This table gathers calculated bulk modulus, Poisson's ratio and volume per atom for 12 crystals of space group P3m1. The calculations were done in UPET 0.3.1 with PET-OMat-S.

```
crystal      bulk modulus (GPa)  Poisson's ratio  volume per atom (Å³)
Cs3SbAsI9                     8           0.2801                 47.88
Mg2AsI                       38           0.3291                 27.28
Mg2Hg2SeS3                   50           0.3469                 25.90
Ti4MoAs4C                   135           0.3072                 15.51
AlCuIr                      169           0.3323                 13.86
NiIrRu2                     272           0.2930                 13.37
Ga5In3N8                    142           0.2639                 13.35
Ti3Al2Mo3C4                 179           0.2355                 12.52
CoNiCu2                     167           0.3275                 11.26
Ta3Nb5N8                    327           0.2302                 11.05
TaWMo2N4                    347           0.2439                 10.36
TiW3CN3                     327           0.2595                 10.31
```

The highest Poisson's ratio belongs to Mg2Hg2SeS3 (0.3469). The lowest Poisson's ratio belongs to Ta3Nb5N8 (0.2302). Crystals with a larger volume per atom mostly have a higher Poisson's ratio as well. Cs3SbAsI9 and AlCuIr go against this. Although Cs3SbAsI9 has the larger volume per atom of the two, 47.88 Å³ against 13.86 Å³, its Poisson's ratio is lower, 0.2801 against 0.3323. We find a further case in NiIrRu2 and CoNiCu2. With 13.37 Å³, the volume per atom of NiIrRu2 is larger than the 11.26 Å³ of CoNiCu2, yet the Poisson's ratio of NiIrRu2, 0.2930, is lower than that of CoNiCu2, 0.3275. A similar volume per atom does not mean a similar Poisson's ratio: CoNiCu2 has 11.26 Å³ and Ta3Nb5N8 has 11.05 Å³, but their Poisson's ratios are 0.3275 and 0.2302. Averaged over the 4 crystals that contain nitrogen, the Poisson's ratio is 0.2494. For the rest it is 0.3065.